The table below gives elastic constant C44, Poisson's ratio and elastic constant C12 for 14 crystals of two elements, calculated with PBEsol using VASP.

```
crystal  structure  C44 (GPa)  Poisson's ratio  C12 (GPa)
Re3W        P4/mmm        185            0.350     228.26
TiO2          Pa-3         95            0.319     175.51
Ti3Co       P4/mmm         70            0.327     113.00
TiBe     CsCl type        119            0.252     103.48
Ti3Al     P6_3/mmc         59            0.288      92.25
Ga2S3         R-3c         21            0.350      84.03
MoO2         Fd-3m         28            0.365      81.39
CeO      rock salt         60            0.277      66.73
HfB      rock salt         56            0.284      62.01
SnO2      fluorite         17            0.363      59.16
SrGe2    CdI2 type         40            0.256      36.19
Si5Ge        I-4m2         73            0.225      32.19
Sn3P4        P-43m         38            0.224      30.24
HgH2        rutile          8            0.296      13.75
```

The elastic constant C44 ranges from 8 GPa for HgH2 to 185 GPa for Re3W. As a rule, the elastic constant C44 is higher where the elastic constant C12 is higher. This is a tendency, not a strict law. Ga2S3 and Si5Ge go against this tendency. Ga2S3 has the higher elastic constant C12 of the two (84.03 GPa against 32.19 GPa), yet its elastic constant C44 (21 GPa) is lower than that of Si5Ge (73 GPa). SnO2 and Sn3P4 also go against the tendency. The elastic constant C12 of SnO2 is 59.16 GPa and that of Sn3P4 is 30.24 GPa, while their elastic constants C44 are 17 GPa and 38 GPa, so the elastic constant C44 of SnO2 is lower.